**Table of work function and mean nearest-neighbour distance for films with (001) faces that contain titanium**

I used GPAW with PBEsol to calculate the work function and mean nearest-neighbour distance of 18 films with (001) faces that contain titanium, and the table lists the results.

```json
[
  {"crystal": "Ti(001)", "crystal structure": "fcc", "film": "8.1 Å", "work function (eV)": 4.129, "mean nearest-neighbour distance (Å)": 2.74},
  {"crystal": "TiAl(001)", "crystal structure": "C2/m", "film": "17.3 Å", "work function (eV)": 3.850, "mean nearest-neighbour distance (Å)": 2.72},
  {"crystal": "Ti2Zn(001)", "crystal structure": "I4/mmm", "film": "21.4 Å", "work function (eV)": 4.125, "mean nearest-neighbour distance (Å)": 2.72},
  {"crystal": "Ti2Mo5(001)", "crystal structure": "–", "film": "11 Å, Ti at the surface", "work function (eV)": 3.411, "mean nearest-neighbour distance (Å)": 2.67},
  {"crystal": "Ti3Nb2Ge10(001)", "crystal structure": "–", "film": "11 Å, Nb at the surface", "work function (eV)": 4.249, "mean nearest-neighbour distance (Å)": 2.62},
  {"crystal": "TiGe2(001)", "crystal structure": "Fddd", "film": "8.7 Å", "work function (eV)": 4.096, "mean nearest-neighbour distance (Å)": 2.61},
  {"crystal": "TiTaRu2Ge2(001)", "crystal structure": "–", "film": "12 Å, Ta at the surface", "work function (eV)": 3.738, "mean nearest-neighbour distance (Å)": 2.60},
  {"crystal": "TiRu2WGe2(001)", "crystal structure": "–", "film": "12 Å, W at the surface", "work function (eV)": 4.254, "mean nearest-neighbour distance (Å)": 2.58},
  {"crystal": "Ti2Pd3(001)", "crystal structure": "Cmcm", "film": "9.1 Å", "work function (eV)": 4.441, "mean nearest-neighbour distance (Å)": 2.57},
  {"crystal": "TiRu2SiGe2(001)", "crystal structure": "–", "film": "12 Å, Si at the surface", "work function (eV)": 5.028, "mean nearest-neighbour distance (Å)": 2.54},
  {"crystal": "TiCu2(001)", "crystal structure": "–", "film": "9 Å, Cu at the surface", "work function (eV)": 4.619, "mean nearest-neighbour distance (Å)": 2.54},
  {"crystal": "TiSe(001)", "crystal structure": "Pnma", "film": "6.2 Å", "work function (eV)": 4.001, "mean nearest-neighbour distance (Å)": 2.53},
  {"crystal": "Ti2Si3Ge(001)", "crystal structure": "P2/c", "film": "8.6 Å", "work function (eV)": 3.922, "mean nearest-neighbour distance (Å)": 2.51},
  {"crystal": "TiMo2Si6(001)", "crystal structure": "C222", "film": "6.5 Å", "work function (eV)": 4.329, "mean nearest-neighbour distance (Å)": 2.51},
  {"crystal": "TiSiGe(001)", "crystal structure": "P2/c", "film": "4.2 Å", "work function (eV)": 3.859, "mean nearest-neighbour distance (Å)": 2.49},
  {"crystal": "TiCoCu(001)", "crystal structure": "–", "film": "9 Å, Co at the surface", "work function (eV)": 4.340, "mean nearest-neighbour distance (Å)": 2.37},
  {"crystal": "TiC(001)", "crystal structure": "–", "film": "11 Å, Ti at the surface", "work function (eV)": 4.670, "mean nearest-neighbour distance (Å)": 2.11},
  {"crystal": "Ti3Nb2C5(001)", "crystal structure": "–", "film": "11 Å, Nb at the surface", "work function (eV)": 3.581, "mean nearest-neighbour distance (Å)": 2.08}
]
```

In this table, the work function and the mean nearest-neighbour distance show no clear relation to each other. The mean nearest-neighbour distance is largest for Ti(001) and smallest for Ti3Nb2C5(001), with values of 2.74 Å and 2.08 Å.